Below are 9 films with (100) faces. For each one the table gives the surface energy and net spin moment per atom, as calculated with PBEsol in GPAW 26.7.0.

\begin{tabular}{lrrrr}
\hline
crystal & crystal structure & film & surface energy (J/m²) & net moment per atom (μB) \\
\hline
Co6Ir(100) & C2/m & 8.2 Å & 2.588 & 1.507 \\
CaMnSi(100) & P4/nmm & 5.8 Å & 1.349 & 0.621 \\
CeAuSb2(100) & P4/nmm & 6.6 Å & 0.987 & 0.127 \\
CrSnO4(100) & Cmmm & 9.8 Å & 1.251 & 0.333 \\
CsFe2SiAs(100) & I4mm & 7.3 Å & 0.872 & 0.694 \\
CeZnSbO(100) & P4/nmm & 8.2 Å & 0.809 & 0.249 \\
YMnO3(100) & Pnma & 11.2 Å & 1.099 & 0.800 \\
TiNbO4(100) & I-4m2 & 7.8 Å & 0.663 & 0.000 \\
VO2(100) & rutile & 11.4 Å & 0.702 & 0.333 \\
\hline
\end{tabular}

A larger net spin moment per atom mostly comes with a higher surface energy in this table, though not in every case. Exceptions exist. Take CsFe2SiAs(100): its net spin moment per atom, 0.694 μB, is larger than that of CrSnO4(100), 0.333 μB. Yet its surface energy, 0.872 J/m², is lower than that of CrSnO4(100), 1.251 J/m².

Of all entries, Co6Ir(100) has the largest net spin moment per atom at 1.507 μB, and TiNbO4(100) has the smallest net spin moment per atom at 0.000 μB. Splitting the table, the 5 entries that contain oxygen come out at a mean net spin moment per atom of 0.343 μB, compared with 0.737 μB for the remainder.